For 14 crystals of space group F-43m, the volume per atom and minimum optical phonon frequency were calculated with PET-OMAD-S using UPET, and the results are gathered in the following table. Unlike the other columns, the mean atomic mass is not calculated but simply follows from the formula of each crystal.

```json
[
  {"crystal": "In5AuSe8", "mean atomic mass (u)": 100.20, "volume per atom (Å³)": 25.9, "min. optical phonon at Γ (cm⁻¹)": -69},
  {"crystal": "CsKScAgCl6", "mean atomic mass (u)": 53.75, "volume per atom (Å³)": 27.0, "min. optical phonon at Γ (cm⁻¹)": -41},
  {"crystal": "MgInAgSn", "mean atomic mass (u)": 91.43, "volume per atom (Å³)": 21.9, "min. optical phonon at Γ (cm⁻¹)": 61},
  {"crystal": "Cd2AgSn", "mean atomic mass (u)": 112.85, "volume per atom (Å³)": 21.2, "min. optical phonon at Γ (cm⁻¹)": 63},
  {"crystal": "MgAgHgSn", "mean atomic mass (u)": 112.87, "volume per atom (Å³)": 20.9, "min. optical phonon at Γ (cm⁻¹)": 63},
  {"crystal": "MgCdAgSn", "mean atomic mass (u)": 90.82, "volume per atom (Å³)": 20.9, "min. optical phonon at Γ (cm⁻¹)": 64},
  {"crystal": "Al2AsP", "mean atomic mass (u)": 39.96, "volume per atom (Å³)": 21.6, "min. optical phonon at Γ (cm⁻¹)": 71},
  {"crystal": "Na2HgSn", "mean atomic mass (u)": 91.32, "volume per atom (Å³)": 23.4, "min. optical phonon at Γ (cm⁻¹)": 72},
  {"crystal": "MgAgPdSn", "mean atomic mass (u)": 89.33, "volume per atom (Å³)": 17.4, "min. optical phonon at Γ (cm⁻¹)": 82},
  {"crystal": "Na2LiPb", "mean atomic mass (u)": 65.03, "volume per atom (Å³)": 24.8, "min. optical phonon at Γ (cm⁻¹)": 98},
  {"crystal": "MgGaAgPt", "mean atomic mass (u)": 99.24, "volume per atom (Å³)": 15.8, "min. optical phonon at Γ (cm⁻¹)": 114},
  {"crystal": "LiZnPtSn", "mean atomic mass (u)": 96.53, "volume per atom (Å³)": 15.5, "min. optical phonon at Γ (cm⁻¹)": 124},
  {"crystal": "Li2InAg", "mean atomic mass (u)": 59.14, "volume per atom (Å³)": 17.0, "min. optical phonon at Γ (cm⁻¹)": 126},
  {"crystal": "Li2GaIr", "mean atomic mass (u)": 68.96, "volume per atom (Å³)": 12.9, "min. optical phonon at Γ (cm⁻¹)": 172}
]
```

As a rough tendency, rather than a strict rule, the volume per atom is smaller for those crystals whose minimum optical phonon frequency is higher. Na2LiPb runs against this tendency: its minimum optical phonon frequency of 98 cm⁻¹ is higher than that of MgAgHgSn (63 cm⁻¹), yet its volume per atom, 24.8 Å³, is larger than the 20.9 Å³ found for MgAgHgSn.

A further exception is found for Na2HgSn and Cd2AgSn. Of the two, Na2HgSn has the higher minimum optical phonon frequency (72 cm⁻¹ against 63 cm⁻¹), yet its volume per atom of 23.4 Å³ is larger than the 21.2 Å³ of Cd2AgSn. The 4 crystals that contain lithium have a mean minimum optical phonon frequency of 130 cm⁻¹, while the remaining ones have a mean of 48 cm⁻¹. Of all the crystals listed, Li2GaIr shows the highest minimum optical phonon frequency (172 cm⁻¹), while the lowest minimum optical phonon frequency belongs to In5AuSe8 (-69 cm⁻¹). Negative values in the phonon table should be read as imaginary frequencies. Wherever they occur, the structure cannot be regarded as stable in this form.